For 9 crystals of space group I-4 that contain arsenic, the band gap, lattice parameter a and density given here were obtained from calculations with HSE06, performed in the unnamed code. The column for mean atomic mass is derived from the composition of each crystal rather than from the calculations.

<table>
<tr><th>crystal</th><th>band gap (eV)</th><th>a (Å)</th><th>mean atomic mass (u)</th><th>density (g/cm³)</th></tr>
<tr><td>Ag2AsPN4</td><td>2.7</td><td>4.9563</td><td>47.21</td><td>6.6</td></tr>
<tr><td>MgBeSi2As4</td><td>1.8</td><td>5.5720</td><td>48.65</td><td>3.8</td></tr>
<tr><td>BeCdSi2As4</td><td>1.8</td><td>5.5906</td><td>59.66</td><td>4.6</td></tr>
<tr><td>MgBeGe2As4</td><td>1.3</td><td>5.6325</td><td>59.78</td><td>4.5</td></tr>
<tr><td>ZnAlGaSiAs4</td><td>1.9</td><td>5.6588</td><td>61.23</td><td>4.6</td></tr>
<tr><td>Be2GeSnAs4</td><td>1.3</td><td>5.4999</td><td>63.63</td><td>5.1</td></tr>
<tr><td>ZnCdSi2As4</td><td>1.7</td><td>5.7687</td><td>66.71</td><td>4.9</td></tr>
<tr><td>MgZnGe2As4</td><td>1.1</td><td>5.8194</td><td>66.83</td><td>4.7</td></tr>
<tr><td>Zn2GeSnAs4</td><td>0.8</td><td>5.7917</td><td>77.72</td><td>5.3</td></tr>
</table>

The largest lattice parameter a in the table belongs to MgZnGe2As4, with 5.8194 Å. The smallest lattice parameter a is that of Ag2AsPN4, with 4.9563 Å. As a rule, though with some deviations, the crystals whose mean atomic mass is higher are also those whose lattice parameter a is larger.

Be2GeSnAs4 and BeCdSi2As4 do not follow the tendency. The mean atomic mass is 63.63 u for Be2GeSnAs4 and 59.66 u for BeCdSi2As4, so higher for Be2GeSnAs4, while the lattice parameter a of Be2GeSnAs4 (5.4999 Å) is smaller than that of BeCdSi2As4 (5.5906 Å). On average, the lattice parameter a is 5.7596 Å for the 4 crystals that contain zinc and 5.4503 Å for the others.